Computed with MACE-MPA-0 (MACE 0.3.16): distance to the site's neighbours and change in volume per atom for 17 point defects in crystals that contain germanium.

| crystal | crystal structure | defect | mean distance to neighbours (Å) | change in volume (%) |
|---|---|---|---|---|
| Nb3Ge | Pm-3n | Ga-doped, cell of 32 atoms | 2.897 | 0.206 |
| Cu2GeS3 | Imm2 | Br-doped, cell of 30 atoms | 2.764 | 2.790 |
| Hf5Ge3 | P6_3/mcm | 10% Ti | 2.764 | -1.775 |
| W2Si3Ge | Aem2 | 16.7% Al | 2.667 | 1.509 |
| GePb2C | P-4m2 | 12.5% P | 2.655 | -0.769 |
| Si2Ge | Cm | 6.25% Mg | 2.568 | 2.397 |
| SiGe6Sn5 | P3m1 | 16.7% As | 2.538 | 1.130 |
| Si5Ge3 | R3m | As-doped, cell of 32 atoms | 2.484 | -0.012 |
| SiGe7 | P-43m | Al-doped, cell of 32 atoms | 2.481 | 0.794 |
| Si3Ge7 | R3m | Al-doped, cell of 30 atoms | 2.464 | 0.339 |
| MnCo2Ge | Heusler | 12.5% V | 2.454 | -0.005 |
| Zr2SiGeO8 | I-4 | Bi-doped, cell of 24 atoms | 2.367 | 3.173 |
| Si13Ge | R3m | 7.69% P | 2.355 | -1.424 |
| BeGeP2 | I-42d | Al-doped, cell of 32 atoms | 2.352 | 1.622 |
| Si2GeN4 | Imma | Se-doped, cell of 28 atoms | 2.285 | 7.241 |
| Si3Ge5Sn2 | R3m | B-doped, cell of 30 atoms | 2.172 | -2.526 |
| Si5Ge2C3 | Cm | 11.1% B | 1.997 | 0.548 |

Sorting by the distance to the site's neighbours does not sort the change in volume per atom in any clear way. With almost equal distance to the site's neighbours (2.367 Å and 2.355 Å), Bi-doped Zr2SiGeO8 and Si13Ge with 7.69% P still differ clearly in change in volume per atom (3.173 % and -1.424 %).